Here we consider 10 crystals of space group P-6m2 and report their mean nearest-neighbour distance, density of states near the Fermi level and Fermi velocity, which were calculated at the r2SCAN level with VASP.

```
crystal  mean nearest-neighbour distance (Å)  DOS within 0.2 eV of the Fermi level (states/eV per atom)  mean Fermi velocity (×10⁵ m/s)
LaAlGe                                2.7595                                                       0.21                           3.952
TaVCN                                 2.0444                                                       0.52                           4.619
HfNbN2                                2.2247                                                       0.33                           4.660
InCuAg2                               2.7587                                                       0.26                          11.121
CaAlGe                                2.7262                                                       0.33                           6.941
SrTaSe2                               2.7396                                                       0.53                           3.593
AgPd2Sn                               2.7028                                                       0.34                           7.071
SnPb                                  2.8932                                                       0.15                           4.013
HfNbCN                                2.1603                                                       0.40                           6.049
CuPd2Sn                               2.6182                                                       0.38                           6.670
```

The mean nearest-neighbour distance and the density of states near the Fermi level broadly move in opposite directions: where the mean nearest-neighbour distance is larger, the density of states near the Fermi level is usually lower. An example of an exception is provided by SrTaSe2 and HfNbN2. The mean nearest-neighbour distance is larger for SrTaSe2 (2.7396 Å) than for HfNbN2 (2.2247 Å), but the density of states near the Fermi level is higher for SrTaSe2, at 0.53 states/eV per atom against 0.33 states/eV per atom. The mean nearest-neighbour distance ranges from 2.0444 Å for TaVCN to 2.8932 Å for SnPb.